Crystals that contain nitrogen: volume per atom and density

The following values of volume per atom and density were calculated for 8 crystals that contain nitrogen with PBEsol, using GPAW 26.7.0. No calculation is involved in the mean atomic mass, which is determined by the formula.

| crystal | structure | mean atomic mass (u) | volume per atom (Å³) | density (g/cm³) |
|---|---|---|---|---|
| HfW3Mo2N6 | P-3m1 | 84 | 10.13 | 13.7 |
| Ta8N5 | P4/mmm | 117 | 12.40 | 15.6 |
| VPbN2 | R-3m | 72 | 12.53 | 9.5 |
| HfSiN2O | Cm | 50 | 14.19 | 5.9 |
| AlIn2SbN2 | P3m1 | 68 | 18.00 | 6.2 |
| KN3 | R-3m | 20 | 19.86 | 1.7 |
| Y3InP3N | P4/mmm | 61 | 20.11 | 5.0 |
| In2AsN | I-42d | 80 | 20.77 | 6.4 |

The volume per atom ranges from 10.13 Å³ for HfW3Mo2N6 to 20.77 Å³ for In2AsN. Where the volume per atom is larger, the density is usually lower.

The tendency does not hold for In2AsN and HfSiN2O. The volume per atom of In2AsN is larger, 20.77 Å³ against 14.19 Å³, but its density, 6.4 g/cm³, is higher than that of HfSiN2O, 5.9 g/cm³. In2AsN is denser than HfSiN2O because its atoms are heavier on average (80 u against 50 u). This outweighs its larger volume per atom. For the 3 crystals that contain indium, the mean volume per atom is 19.63 Å³. For the remaining crystals it is 13.82 Å³.